The rows hold 17 crystals of three elements. Their volume per atom and maximum atomic spin moment are calculated values, obtained with PBE+U in VASP 6.6.1. Mean atomic masses follow from the formulas. They are not results of the calculations.

```
crystal     structure  mean atomic mass (u)  volume per atom (Å³)  max. spin moment of an atom (μB)
Ga3CoO6            R3                 36.41                  9.76                              0.00
LiCo2F7          C2/c                 25.78                 11.38                              3.23
V2Fe4O9        P2_1/c                 31.28                 11.68                              4.24
Ta2FeO6      P4_2/mnm                 57.08                 11.99                              3.75
ScV2F11        I4/mcm                 25.42                 12.81                              1.00
Sr2Fe2O5           Cc                 40.77                 14.03                              4.21
FeCu5F8          R-3m                 37.54                 14.07                              4.35
Eu2V2O5          Ima2                 53.98                 14.18                              6.71
V2Se2O11         C2/c                 29.05                 14.31                              0.00
Na14Co2O9         P-3                 23.35                 14.40                              2.63
GdMn4Zn8       I4/mmm                 69.23                 15.76                              7.08
Gd2Zn3Ir     P6_3/mmc                117.14                 19.01                              7.00
Eu3FeC3        P6_3/m                 78.25                 19.75                              6.68
Rb3CoO3        P2_1/c                 51.90                 20.75                              2.92
La3Eu3Al22         Cm                 52.36                 21.19                              6.70
EuInIr           Pnma                153.00                 23.65                              6.71
Rb2EuZn7         Cmcm                 78.06                 27.45                              6.75
```

Where the maximum atomic spin moment is larger, the mean atomic mass is mostly higher too. Exceptions exist. Take V2Fe4O9: its maximum atomic spin moment, 4.24 μB, is larger than that of Rb3CoO3, 2.92 μB. Yet its mean atomic mass, 31.28 u, is lower than that of Rb3CoO3, 51.90 u. GdMn4Zn8 and EuInIr likewise go against the tendency. With 7.08 μB, GdMn4Zn8 has the larger maximum atomic spin moment of the two. EuInIr has 6.71 μB. Yet the mean atomic mass of GdMn4Zn8, 69.23 u, is lower than that of EuInIr, 153.00 u. The maximum atomic spin moment of La3Eu3Al22 is 6.70 μB, that of EuInIr is 6.71 μB, nearly the same. The mean atomic mass is 52.36 u for La3Eu3Al22 but 153.00 u for EuInIr.